Table of minimum direct gap and formation energy for crystals of four elements

The table holds calculated minimum direct gap and formation energy. It covers 14 crystals of four elements. The calculations used PBEsol in GPAW 26.7.0. The mass column needs no calculation. The formula fixes it.

| crystal | minimum direct gap (eV) | mean atomic mass (u) | formation energy (eV/atom) |
|---|---|---|---|
| ZrHfTi2O8 (Pmmm) | 2.13 | 41 | -3.256 |
| Ba3Ti2SnO9 (Cmm2) | 2.50 | 51 | -2.893 |
| LaSc2BiO6 (P-3m1) | 2.12 | 53 | -2.916 |
| Mg3TeSeS (Imm2) | 2.01 | 52 | -1.124 |
| Ca2TiSnO6 (Amm2) | 3.59 | 34 | -2.678 |
| Sr2ZrPbO6 (P4/m) | 1.74 | 57 | -2.573 |
| Sr2TiI2N2 (I4/mmm) | 0.50 | 72 | -1.467 |
| Si2SnPbO8 (Pm) | 0.85 | 43 | -1.863 |
| SrZr2PbO6 (Fm-3m) | 3.06 | 57 | -2.919 |
| TaAl2SbO8 (Cm) | 3.18 | 40 | -2.503 |
| LiInAsCl (R3m) | 0.90 | 58 | -0.858 |
| Sc4AlGaAs6 (P3m1) | 0.86 | 61 | -0.648 |
| ScIn2BiO6 (P-3m1) | 2.10 | 58 | -1.912 |
| Rb2Ge2I3Br3 (Cm) | 0.44 | 94 | -1.098 |

The formation energy ranges from -3.256 eV/atom for ZrHfTi2O8 to -0.648 eV/atom for Sc4AlGaAs6. There is a negative tendency. Where the formation energy is higher, the minimum direct gap is mostly smaller.

An exception: Ca2TiSnO6 has a higher formation energy than ZrHfTi2O8 (-2.678 eV/atom against -3.256 eV/atom). Its minimum direct gap is larger all the same (3.59 eV against 2.13 eV). Crystals that contain oxygen: 9 entries, mean formation energy -2.613 eV/atom. All others: mean formation energy -1.039 eV/atom.